The table lists lattice parameter b and electronic permittivity for 8 crystals of space group P2 that contain oxygen, calculated at the PBEsol level with the unnamed plane-wave code.

| crystal | b (Å) | electronic relative permittivity |
|---|---|---|
| TaNbBi2O8 | 5.606 | 6.66 |
| TaNbGa2O8 | 5.574 | 5.30 |
| Sc2TaNbO8 | 5.668 | 5.29 |
| TaNbIn2O8 | 5.799 | 5.15 |
| LuTa2InO8 | 5.758 | 4.84 |
| Hf3SnO8 | 5.706 | 4.74 |
| HfSn3O8 | 5.725 | 4.72 |
| HfSiO4 | 5.578 | 2.95 |

Extremes of electronic permittivity: TaNbBi2O8 at 6.66 and HfSiO4 at 2.95. Here the electronic permittivity does not follow the lattice parameter b in any evident way. Averaged over the 5 crystals that contain tantalum, the electronic permittivity is 5.45. The remaining crystals average 4.14.